Films that contain oxygen and their maximum atomic spin moment and work function

The table lists 11 films that contain oxygen together with their maximum atomic spin moment and work function, as calculated with r2SCAN in the unnamed code. The crystal structures were relaxed beforehand with PBE.

| crystal | crystal structure | film | max. spin moment of an atom (μB) | work function (eV) |
|---|---|---|---|---|
| SrEuO2(110) | P4/mmm | 5.1 Å | 6.5 | 2.103 |
| Fe2TeO6(001) | P4_2/mnm | 17.9 Å | 3.9 | 5.470 |
| FeCuSeO(11-20) | P3m1 | 7.0 Å | 3.5 | 5.378 |
| TiV3O8(001) | Immm | 9.8 Å | 1.2 | 5.755 |
| V2SeO3(100) | – | 9 Å, Se at the surface | 1.2 | 5.480 |
| Li2VO3(010) | Cc | 12.7 Å | 1.2 | 4.969 |
| VO2(100) | P4_2/mnm | 9.2 Å | 1.1 | 6.039 |
| TiVO4(010) | Pmn2_1 | 11.1 Å | 1.0 | 5.105 |
| TiRuO4(010) | Cmmm | 6.7 Å | 1.0 | 5.803 |
| LiLaVO4(100) | P4/nmm | 7.6 Å | 0.8 | 3.249 |
| TiTaO4(110) | I4_1md | 7.1 Å | 0.2 | 4.497 |

At the top end of the work function column is VO2(100) (6.039 eV), and at the bottom end is SrEuO2(110) (2.103 eV). We see no clear relation between the maximum atomic spin moment and the work function in this table.